**Computed elastic constant C33, Debye temperature and Young's modulus for crystals that contain nitrogen**

The table lists the elastic constant C33, Debye temperature and Young's modulus of 13 crystals that contain nitrogen, all calculated with PBE in the unnamed plane-wave code.

```
crystal,structure,C33 (GPa),elastic Debye temperature (K),Young's modulus (GPa)
Al2PN,P-4m2,157.2,643.7,160
SiGe5N8,I-4,280.1,662.0,269
MgSiN2,P3m1,309.1,772.8,207
ScGa5N6,P3m1,312.5,553.9,206
GaBPN,P3m1,415.9,743.6,280
Sc2VN3,P-3m1,477.2,892.2,412
NbCr2WN2,P4/nmm,503.6,540.9,351
Hf3CN2,I4/mmm,518.6,529.9,437
Sc3BN4,I4/mmm,587.0,805.0,279
TaRuN2,P-3m1,619.9,486.3,331
TaN,I4_1md,661.3,611.6,606
Ta2Nb3N5,P-6m2,780.2,678.3,549
CrN,WC type,934.3,958.9,570
```

The elastic constant C33 and the Young's modulus mostly rise together in this table. Compare Sc3BN4 with Sc2VN3: the elastic constant C33 of Sc3BN4, 587.0 GPa, exceeds that of Sc2VN3, 477.2 GPa, yet the Young's modulus of Sc3BN4, 279 GPa, is lower than the 412 GPa of Sc2VN3. Of all entries, TaN shows the highest Young's modulus (606 GPa), while Al2PN shows the lowest (160 GPa). Of the crystals in the table, 3 contain tantalum. Their mean Young's modulus is 495 GPa, against 317 GPa for the remainder.